Here we give the maximum atomic spin moment, density of states near the Fermi level and degree of spin polarisation near the Fermi level for 9 crystals of three elements. These are calculated values, obtained with PBEsol in FLEUR. All calculations start from structures previously relaxed with PBE.

| crystal | max. spin moment of an atom (μB) | DOS within 0.2 eV of the Fermi level (states/eV per atom) | degree of spin polarisation (%) |
|---|---|---|---|
| MnFe2Ge (Heusler) | 2.56 | 1.0 | 93.37 |
| Sr2VO4 (I4/mmm) | 0.68 | 0.3 | 82.91 |
| Co3Ni3Cu2 (R-3m) | 1.87 | 1.4 | 75.61 |
| SmAl2Pd2 (I4/mmm) | 5.60 | 2.4 | 72.51 |
| LiSmHg2 (Heusler) | 5.69 | 2.8 | 67.54 |
| Fe2Co3Au3 (Pmmm) | 3.01 | 0.9 | 65.02 |
| Fe2PtRu (P4/mmm) | 2.93 | 1.7 | 21.46 |
| Co3Cu5Ru2 (P-6m2) | 1.39 | 0.8 | 14.57 |
| RuPbO3 (R3m) | 0.97 | 0.6 | 7.70 |

Where the density of states near the Fermi level is higher, the maximum atomic spin moment is usually larger too. Co3Ni3Cu2 goes against the trend when set beside Fe2Co3Au3. Its density of states near the Fermi level is higher, 1.4 states/eV per atom against 0.9 states/eV per atom, while its maximum atomic spin moment is smaller, 1.87 μB against 3.01 μB.